The table lists the surface energy, work function and mean nearest-neighbour distance of 8 films with (101) faces, calculated with PBEsol in VASP 6.6.1.

```
crystal,crystal structure,film,surface energy (J/m²),work function (eV),mean nearest-neighbour distance (Å)
Li4WO4(101),I4/m,11.6 Å,0.340,2.877,1.908
SrFe2As2(101),I4/mmm,7.4 Å,1.371,3.484,2.427
Ta2Be(101),I4/mcm,3.8 Å,3.010,4.202,2.417
Nb4CoSi(101),P4/mcc,3.9 Å,2.606,4.244,2.482
Al2Cu(101),I4/mcm,7.5 Å,1.306,4.502,2.487
NiS(101),P4_2/mmc,14.2 Å,0.651,5.463,2.120
PtS(101),P4_2/mmc,6.0 Å,0.861,5.527,2.254
PtO(101),P4_2/mmc,8.0 Å,1.025,5.593,2.002
```

As a tendency, the surface energy was higher for crystals with a larger mean nearest-neighbour distance. Al2Cu(101) was an exception when compared with Ta2Be(101). Its mean nearest-neighbour distance was larger, 2.487 Å against 2.417 Å, and yet its surface energy was lower, 1.306 J/m² against 3.010 J/m². Nb4CoSi(101) and Al2Cu(101) had nearly the same mean nearest-neighbour distance (2.482 Å and 2.487 Å), but their surface energy differed clearly (2.606 J/m² against 1.306 J/m²). At 2.487 Å, Al2Cu(101) showed the largest mean nearest-neighbour distance of the table. Li4WO4(101) showed the smallest mean nearest-neighbour distance, at 1.908 Å.